# Volume per atom and lattice parameter b calculated for crystals of space group Fmmm that contain lead

The volume per atom and lattice parameter b shown here were obtained from PBE calculations in VASP 6.6.1 for 9 crystals of space group Fmmm that contain lead. The mean atomic mass followed from the formula and was therefore not one of the calculated results.

| crystal | volume per atom (Å³) | mean atomic mass (u) | b (Å) |
|---|---|---|---|
| InCo4Pb4 | 19.17 | 131 | 9.53 |
| In2Fe2Rh2Pb3 | 20.59 | 130 | 9.56 |
| CsSnPbI5 | 44.54 | 137 | 12.95 |
| SrCo4Pb2 | 19.27 | 105 | 11.71 |
| ZrTi2Sn2Pb2 | 23.31 | 120 | 9.86 |
| FeRh3Pb5 | 21.74 | 156 | 10.03 |
| Co2Rh2Pb5 | 20.68 | 151 | 9.73 |
| CsSnPbCl5 | 32.72 | 80 | 11.63 |
| Co2PbCO | 15.53 | 71 | 8.64 |

CsSnPbI5 came out with the largest lattice parameter b, 12.95 Å, and Co2PbCO with the smallest lattice parameter b, 8.64 Å. I found that a larger volume per atom usually went together with a larger lattice parameter b. The trend was broken by ZrTi2Sn2Pb2 and SrCo4Pb2: although the volume per atom of ZrTi2Sn2Pb2 (23.31 Å³) was larger than that of SrCo4Pb2 (19.27 Å³), its lattice parameter b (9.86 Å) was smaller than that of SrCo4Pb2 (11.71 Å). The volumes from PBE were likely slightly too large, which would make the densities slightly too low. It should be kept in mind that calculations of this kind cannot tell whether every one of these crystals can be made. Some have only been proposed on paper.